# Crystals that contain antimony, basal-plane lattice thermal conductivity at 300 K, shear modulus and elastic constant C11

The data set covers 13 crystals that contain antimony. For each of them the table gives the basal-plane lattice thermal conductivity at 300 K, shear modulus and elastic constant C11, calculated with PET-MAD-S 1.6 in UPET.

```
crystal             basal-plane lattice thermal conductivity at 300 K (W/(m K))  shear modulus (GPa)  C11 (GPa)
B5SbAsP3 (R3m)                                                              208                128.6      332.9
Ga5SbAsP3 (R3m)                                                              25                 42.2      128.8
Al5SbAsP3 (R3m)                                                              38                 39.7      126.7
Al6SbAs3P2 (P3m1)                                                            41                 38.5      122.5
Ga3SbAsP (P3m1)                                                              23                 38.5      116.0
Al2SbAs (P3m1)                                                               39                 32.1      102.1
Al3Ga3Sb5As (P3m1)                                                           29                 30.9       98.1
Al4Sb3As (R3m)                                                               34                 29.9       98.0
SrMg2Sb2 (P-3m1)                                                              6                 26.3       74.3
In5SbAsP3 (R3m)                                                              14                 26.0       96.7
In7Sb2As4P (R3m)                                                             10                 23.7       87.7
Cs2Mg2SbP (P4mm)                                                              2                 16.2       52.9
Cu2AgSbSe4 (I-42m)                                                            1                 15.5       70.4
```

Of all the crystals here, B5SbAsP3 has the highest basal-plane lattice thermal conductivity at 300 K (208 W/(m K)) and Cu2AgSbSe4 the lowest basal-plane lattice thermal conductivity at 300 K (1 W/(m K)). As a rule, the basal-plane lattice thermal conductivity at 300 K is higher where the elastic constant C11 is higher, though not in every case.

Compare Ga5SbAsP3 with Al2SbAs. With 128.8 GPa against 102.1 GPa, Ga5SbAsP3 has a higher elastic constant C11, yet its basal-plane lattice thermal conductivity at 300 K of 25 W/(m K) is lower than the 39 W/(m K) of Al2SbAs. I see a steady fall of the basal-plane lattice thermal conductivity at 300 K along B5SbAsP3 208 W/(m K), Al5SbAsP3 38 W/(m K), Ga5SbAsP3 25 W/(m K), In5SbAsP3 14 W/(m K), where a single element moves down a group.